In this exercise we work with 11 point defects in crystals that contain tellurium, whose maximum atomic spin moment and maximum gap near the Fermi level were computed at the HSEsol level in VASP 6.6.1. These values were computed on structures relaxed beforehand with r2SCAN.

<table>
<tr><th>crystal</th><th>crystal structure</th><th>defect</th><th>max. spin moment of an atom (μB)</th><th>max. gap near the Fermi level (eV)</th></tr>
<tr><td>GaInTe2</td><td>–</td><td>11.1% Ge, sheet</td><td>0.1</td><td>0.75</td></tr>
<tr><td>GaInAg2Te4</td><td>I-4</td><td>Ti-doped, cell of 40 atoms</td><td>0.9</td><td>1.10</td></tr>
<tr><td>MgTe</td><td>wurtzite</td><td>H interstitial, cell of 37 atoms</td><td>0.1</td><td>2.89</td></tr>
<tr><td>LiMn2InTe4</td><td>I-42m</td><td>In-on-Mn antisite, cell of 32 atoms</td><td>4.4</td><td>1.30</td></tr>
<tr><td>CrSiTe3</td><td>–</td><td>Fe-doped, sheet, cell of 30 atoms</td><td>3.4</td><td>0.84</td></tr>
<tr><td>ZnCdTe2</td><td>P-4m2</td><td>12.5% Bi</td><td>0.0</td><td>1.30</td></tr>
<tr><td>Cs2MnTe2</td><td>Ibam</td><td>H interstitial, cell of 31 atoms</td><td>4.4</td><td>2.05</td></tr>
<tr><td>MgCdTe2</td><td>P3m1</td><td>Sb-doped, cell of 36 atoms</td><td>0.2</td><td>1.36</td></tr>
<tr><td>ScSbTe2Se</td><td>–</td><td>Te-on-Sb antisite, sheet, cell of 35 atoms</td><td>0.2</td><td>0.63</td></tr>
<tr><td>Cd2TeSe</td><td>Pmn2_1</td><td>12.5% Bi</td><td>0.4</td><td>0.27</td></tr>
<tr><td>MgHgTeSe</td><td>R3m</td><td>Mg-on-Te antisite, cell of 28 atoms</td><td>0.1</td><td>0.88</td></tr>
</table>

If the crystals are sorted by maximum atomic spin moment, the maximum gap near the Fermi level column does not follow in any clear way. Among the crystals, 3 contain magnesium. Their mean maximum atomic spin moment is 0.1 μB, while that of the others is 1.7 μB.